## Computed volume per atom, maximum zone-centre phonon frequency without LO shift and formation energy for crystals of four elements

For 8 crystals of four elements, the volume per atom, maximum zone-centre phonon frequency without LO shift and formation energy were calculated in SevenNet with SevenNet-0, and the table collects the results.

\begin{tabular}{lrrr}
\hline
crystal & volume per atom (Å³) & max. phonon at Γ, no LO shift (cm⁻¹) & formation energy (eV/atom) \\
\hline
ScZnGaC2 (P-4m2) & 13.62 & 562.8 & 0.35 \\
HfSnPb2O6 (P4/mmm) & 14.18 & 724.2 & -2.00 \\
Mg2HfNbO6 (P4/mmm) & 13.31 & 709.4 & -2.36 \\
CaAl2SnO6 (R32) & 10.26 & 742.4 & -2.52 \\
ZrSnPb2O6 (Cm) & 14.73 & 734.4 & -1.95 \\
YScAl2N4 (P2/m) & 10.91 & 725.4 & -1.38 \\
ZrZnCu2Se4 (I-42m) & 23.91 & 234.2 & -0.62 \\
YSc2Ga2N5 (Immm) & 11.67 & 666.7 & -1.12 \\
\hline
\end{tabular}

As a tendency, crystals with a higher formation energy showed a lower maximum zone-centre phonon frequency without LO shift. One exception was ZrSnPb2O6: its formation energy was higher than that of Mg2HfNbO6 (-1.95 eV/atom against -2.36 eV/atom), yet its maximum zone-centre phonon frequency without LO shift was higher (734.4 cm⁻¹ against 709.4 cm⁻¹). The mean maximum zone-centre phonon frequency without LO shift was 727.6 cm⁻¹ for the 4 crystals that contain oxygen, against 547.3 cm⁻¹ for the rest.